Calculated values of density of states near the Fermi level, mean nearest-neighbour distance and elastic constant C44 for a set of crystals of two elements

We ran RPBE calculations in SIESTA for 15 crystals of two elements, and the table shows the resulting density of states near the Fermi level, mean nearest-neighbour distance and elastic constant C44. No calculation was needed for the mean atomic mass, because it is set by the formula of each crystal.

| crystal | structure | mean atomic mass (u) | DOS within 0.2 eV of the Fermi level (states/eV per atom) | mean nearest-neighbour distance (Å) | C44 (GPa) |
|---|---|---|---|---|---|
| ScCd | CsCl type | 79 | 1.1 | 3.10 | 56.53 |
| ScAg | CsCl type | 76 | 0.9 | 3.01 | 46.53 |
| ScAl | CsCl type | 36 | 0.4 | 2.95 | 84.84 |
| RhW | P4/mmm | 143 | 0.5 | 2.77 | 183.37 |
| CoAg | WC type | 83 | 1.0 | 2.76 | 31.13 |
| FePt | CsCl type | 125 | 1.4 | 2.67 | 67.79 |
| Al2Re | CdI2 type | 80 | 0.2 | 2.66 | 34.69 |
| AlRu | CsCl type | 64 | 0.8 | 2.62 | 123.65 |
| FeCo | CsCl type | 57 | 0.6 | 2.49 | 117.70 |
| Al2Co | CdI2 type | 38 | 0.4 | 2.49 | 25.40 |
| AlCo | CsCl type | 43 | 0.5 | 2.49 | 138.58 |
| NiSi2 | fluorite | 38 | 0.3 | 2.38 | 64.91 |
| WS3 | ReO3 type | 70 | 0.7 | 2.36 | 24.78 |
| TiC | P6_3/mmc | 30 | 0.1 | 2.10 | 141.54 |
| WC | zinc blende | 98 | 0.5 | 2.04 | 21.06 |

At the upper end of the elastic constant C44 range is RhW, with 183.37 GPa. At the lower end is WC, with 21.06 GPa. For these crystals, mean atomic mass and elastic constant C44 vary largely independently of each other.